Crystals that contain cadmium and their formation energy, net spin moment per atom, degree of spin polarisation near the Fermi level and density of states near the Fermi level

The table lists the formation energy, net spin moment per atom, degree of spin polarisation near the Fermi level and density of states near the Fermi level of 7 crystals that contain cadmium. All values were calculated with PBE in SIESTA.

| crystal | structure | formation energy (eV/atom) | net moment per atom (μB) | degree of spin polarisation (%) | DOS within 0.2 eV of the Fermi level (states/eV per atom) |
|---|---|---|---|---|---|
| CdFe4PbB4 | Cmmm | 0.016 | 0.487 | 9.55 | 0.60 |
| Mn3Cd2Ni3C2 | P4mm | 0.018 | 0.716 | 8.20 | 0.89 |
| MnZn2CdO4 | Pm | -1.332 | 0.611 | 73.29 | 0.11 |
| Mn2ZnCd | P4/mmm | 0.159 | 1.677 | 54.97 | 0.83 |
| V2CdGeO6 | R3 | -1.841 | 0.200 | 99.98 | 0.58 |
| VCdSO2 | P4/mmm | -1.470 | 0.167 | 77.13 | 0.28 |
| Zn2CdCuO4 | Pm | -1.031 | 0.124 | 90.37 | 0.30 |

Mn3Cd2Ni3C2 has the highest density of states near the Fermi level here, 0.89 states/eV per atom. MnZn2CdO4 has the lowest, 0.11 states/eV per atom. The density of states near the Fermi level and the formation energy tend to go together. A higher density of states near the Fermi level mostly comes with a higher formation energy. One exception is V2CdGeO6 against MnZn2CdO4. V2CdGeO6 has the higher density of states near the Fermi level (0.58 states/eV per atom against 0.11 states/eV per atom). Yet its formation energy is lower: -1.841 eV/atom against -1.332 eV/atom.